For 9 crystals of space group P1 that contain selenium, the lattice parameter a, Young's modulus and bulk modulus were calculated with SevenNet-l3i5 in SevenNet 0.13.0 and are given in the table. Calculations of this kind do not show whether all of these crystals can be made. Some of them exist only on paper.

| crystal | a (Å) | Young's modulus (GPa) | bulk modulus (GPa) |
|---|---|---|---|
| Na4Mg2SeS3 | 7.912 | 30.17 | 23.2 |
| AlGa3TeSeS2 | 7.146 | 31.93 | 28.6 |
| Al3Ga5Te2Se2S4 | 7.169 | 32.18 | 27.7 |
| Al3GaTeSeS2 | 7.108 | 38.32 | 32.4 |
| Ga2CuAgTe2SeS | 5.912 | 45.68 | 49.1 |
| ZnCu2GeTe3Se | 5.972 | 50.04 | 51.7 |
| CsRbLu2Se4 | 8.370 | 51.43 | 35.2 |
| ZnCu2GeTe2Se2 | 5.881 | 51.69 | 55.1 |
| ZnCu2GeTeSe3 | 5.769 | 53.35 | 57.0 |

Most crystals with a larger lattice parameter a show a lower bulk modulus. Compared with AlGa3TeSeS2, CsRbLu2Se4 goes against the tendency. Its lattice parameter a is larger (8.370 Å against 7.146 Å), but its bulk modulus is higher (35.2 GPa against 28.6 GPa). For the 4 crystals that contain copper, the mean lattice parameter a is 5.883 Å, against 7.541 Å for the rest.